For 9 crystals of space group P4/mmm, the mean nearest-neighbour distance and density were computed with PET-OMat-S using UPET, and the results are given in the table.

| crystal | mean nearest-neighbour distance (Å) | density (g/cm³) |
|---|---|---|
| Re3MoO12 | 1.8927 | 6.427 |
| Ba3Ti2SnO9 | 2.1867 | 6.248 |
| KLaMg2O4 | 2.2158 | 4.016 |
| PrTiSO2 | 2.2385 | 5.509 |
| ZrHfPb2O6 | 2.2521 | 8.935 |
| Co2RuSi3 | 2.4441 | 7.327 |
| MnIr | 2.6403 | 15.431 |
| TaW3 | 2.7744 | 18.309 |
| Ga5Sb4P | 2.9787 | 6.448 |

The largest mean nearest-neighbour distance belongs to Ga5Sb4P (2.9787 Å), the smallest to Re3MoO12 (1.8927 Å). There is a general tendency for the density to be higher when the mean nearest-neighbour distance is larger. Against this tendency, the density of KLaMg2O4 is lower than that of Re3MoO12, 4.016 g/cm³ as opposed to 6.427 g/cm³, even though KLaMg2O4 has the larger mean nearest-neighbour distance of the two (2.2158 Å as opposed to 1.8927 Å).